# Calculated density and basal-plane Drude plasma energy for crystals that contain calcium

The table lists the density and basal-plane Drude plasma energy of 6 crystals that contain calcium, all calculated with PBEsol in Quantum ESPRESSO.

| crystal | structure | density (g/cm³) | basal-plane Drude plasma energy (eV) |
|---|---|---|---|
| CaRh2P2 | I4/mmm | 6.682 | 2.5 |
| Ca2N | R-3m | 2.247 | 3.2 |
| CaIrSi3 | I4mm | 6.154 | 4.2 |
| CaNi2P2 | I4/mmm | 5.276 | 4.3 |
| CaLi | CsCl type | 1.276 | 5.4 |
| CaPb | P4/mmm | 7.175 | 7.2 |

The density and the basal-plane Drude plasma energy show no clear relation in this table. The basal-plane Drude plasma energy spans from 2.5 eV for CaRh2P2 to 7.2 eV for CaPb.